This covers 6 crystals that contain aluminium. For each one the table gives formation energy and minimum direct gap, calculated with TM in VASP 6.6.1.

| crystal | formation energy (eV/atom) | minimum direct gap (eV) |
|---|---|---|
| Al2O3 (R3m) | −3.03 | 4.234 |
| ScAl5N6 (P3m1) | −1.42 | 2.918 |
| ScAl2N3 (Immm) | −1.46 | 2.316 |
| AlSb (zinc blende) | −0.04 | 1.925 |
| Sc2AlInN4 (Cmmm) | −1.20 | 0.997 |
| AlSb (P4_2/mnm) | 0.04 | 0.997 |

Crystals with a higher formation energy mostly have a smaller minimum direct gap. It's a tendency, not a rule. It doesn't hold for every pair. ScAl5N6 has a formation energy of −1.42 eV/atom and ScAl2N3 one of −1.46 eV/atom. Still, the minimum direct gap of ScAl5N6 (2.918 eV) is larger than that of ScAl2N3 (2.316 eV). Of all these crystals, AlSb (P4_2/mnm) has the highest formation energy and Al2O3 the lowest. The values are 0.04 eV/atom and −3.03 eV/atom.